# Density, minimum optical phonon frequency and maximum atomic spin moment of crystals of three elements

Below are density, minimum optical phonon frequency and maximum atomic spin moment of 6 crystals of three elements. All values were calculated with LDA in the unnamed code.

| crystal | structure | density (g/cm³) | min. optical phonon at Γ (cm⁻¹) | max. spin moment of an atom (μB) |
|---|---|---|---|---|
| Mn4Co3Pt | P4/mmm | 10.7 | 87 | 3.10 |
| Mn3Ge2Pb | P6/mmm | 9.4 | 80 | 1.87 |
| AlCo2Mo | Heusler | 8.4 | 166 | 0.81 |
| EuRu4P12 | Im-3 | 6.1 | 88 | 6.56 |
| MnRhP4 | P2/m | 5.9 | 191 | 0.08 |
| CuRhF8 | Imm2 | 4.6 | 28 | 0.76 |

No clear trend links the maximum atomic spin moment to the minimum optical phonon frequency in these crystals. Of all crystals here, MnRhP4 has the highest minimum optical phonon frequency and CuRhF8 the lowest.